What follows is a table of density and mean nearest-neighbour distance for 14 crystals that contain cadmium, computed with PBEsol in SIESTA. I should add that the mean atomic mass was not calculated in the runs. You get it from the formula alone.

```
crystal      structure  density (g/cm³)  mean nearest-neighbour distance (Å)  mean atomic mass (u)
CdPbSeS         P4/mmm            7.338                                 2.88                   108
VCd2Ge          P4/mmm            8.114                                 2.81                    87
Zn4CdO5            R3m            5.988                                 1.98                    45
Cd4Se3S          P-43m            5.424                                 2.58                    90
Cd6TeSe4S         P3m1            5.539                                 2.63                    96
Zn3CdTe4          Pmm2            5.647                                 2.67                   102
Zn4CdSe5           R3m            5.484                                 2.45                    77
Zn3CdO4             Cm            6.037                                 1.99                    47
CdHg2Te3            C2            8.443                                 2.78                   149
Cd3Cu7Ag2        P-4m2            9.675                                 2.67                    83
Cd3Hg2Te4Se      I-4m2            6.768                                 2.75                   133
Cd2SnS3          P-3m1            5.744                                 2.74                    73
Li6CdBr8         Fm-3m            3.999                                 2.74                    53
Cd5Te4Se           R3m            5.767                                 2.76                   115
```

The mean atomic mass and the mean nearest-neighbour distance mostly move together in this table, with a higher mean atomic mass usually meaning a larger mean nearest-neighbour distance. An example that does not fit is Cd4Se3S, whose mean atomic mass of 90 u is higher than the 53 u of Li6CdBr8, while its mean nearest-neighbour distance, at 2.58 Å, is smaller than the 2.74 Å of Li6CdBr8. The mean nearest-neighbour distance ranges from 1.98 Å for Zn4CdO5 up to 2.88 Å for CdPbSeS.